Listed below are 11 crystals that contain yttrium together with their density, volume per atom and band gap. All values were calculated with r2SCAN+D3(BJ) using the unnamed code.

| crystal | structure | density (g/cm³) | volume per atom (Å³) | band gap (eV) |
|---|---|---|---|---|
| YAl2B3N6 | P-6m2 | 3.12 | 11.5 | 0.00 |
| Y2Si2O7 | P2_1/m | 4.11 | 12.7 | 6.03 |
| LaYO3 | P-6m2 | 4.46 | 20.5 | 2.24 |
| NaYZr2O6 | Amm2 | 4.68 | 13.8 | 4.07 |
| Y3Sc4AlN8 | Pmmm | 4.98 | 12.2 | 0.48 |
| Y3Sc4N7 | C2/m | 5.09 | 12.7 | 0.42 |
| YV3O6 | R3 | 5.23 | 10.7 | 0.00 |
| Y2O3 | Pbcn | 5.36 | 14.0 | 4.91 |
| Y2Zr2O7 | Fd-3m | 5.47 | 13.0 | 3.39 |
| YSc2InN4 | P2/m | 5.86 | 12.4 | 1.19 |
| Y2TaN3O | Immm | 7.36 | 13.4 | 0.56 |

In general, the band gap is larger where the volume per atom is larger. LaYO3 and Y2Si2O7 go against this. Although the volume per atom of LaYO3 (20.5 Å³) is larger than that of Y2Si2O7 (12.7 Å³), a smaller band gap is obtained for LaYO3: 2.24 eV against 6.03 eV. The volume per atom of LaYO3, 20.5 Å³, is the largest value in the table. At the other end, 10.7 Å³ is obtained for YV3O6.